## Crystals that contain molybdenum, with calculated mean nearest-neighbour distance and minimum direct gap

This table gives the mean nearest-neighbour distance and minimum direct gap of 15 crystals that contain molybdenum. The values come from LDA calculations run in SIESTA. The mean atomic mass was taken from the formula, not from the calculations.

| crystal | mean nearest-neighbour distance (Å) | mean atomic mass (u) | minimum direct gap (eV) |
|---|---|---|---|
| MgZnMo2O8 (P2) | 1.8547 | 34.13 | 2.32 |
| W2Mo2Se5S3 (P3m1) | 2.4627 | 87.55 | 1.32 |
| Mo4SeS7 (Pm) | 2.3982 | 57.27 | 1.31 |
| WMo2S6 (P-6m2) | 2.3894 | 63.12 | 1.68 |
| W3MoS8 (R3m) | 2.3911 | 75.33 | 1.65 |
| WMoTe4 (P-6m2) | 2.7172 | 131.70 | 0.96 |
| W2Mo2Te6SeS (Pm) | 2.5911 | 119.68 | 0.80 |
| W2MoO9 (Cmmm) | 1.8892 | 50.64 | 0.45 |
| WMo3Se8 (Pmm2) | 2.5238 | 91.95 | 1.06 |
| W3MoO12 (P4mm) | 1.8248 | 52.47 | 0.20 |
| Mo2TeSeS2 (P3m1) | 2.4755 | 77.10 | 1.28 |
| Mo2Te3Se (Imm2) | 2.6568 | 108.95 | 0.90 |
| Mo2TeS3 (Imm2) | 2.4414 | 69.28 | 0.73 |
| WMo3Se8 (Imm2) | 2.5287 | 91.95 | 1.23 |
| Mo4Te2Se3S3 (Pm) | 2.4802 | 81.01 | 1.05 |

The largest value of the mean nearest-neighbour distance is 2.7172 Å, for WMoTe4. The smallest is 1.8248 Å, for W3MoO12. The mean atomic mass mostly rises with the mean nearest-neighbour distance. Crystals with a larger mean nearest-neighbour distance usually show a higher mean atomic mass. MgZnMo2O8 and W3MoO12 form an exception. The mean nearest-neighbour distance of MgZnMo2O8 is 1.8547 Å, against 1.8248 Å for W3MoO12. The mean atomic mass of MgZnMo2O8 is 34.13 u, which is lower than the 52.47 u of W3MoO12.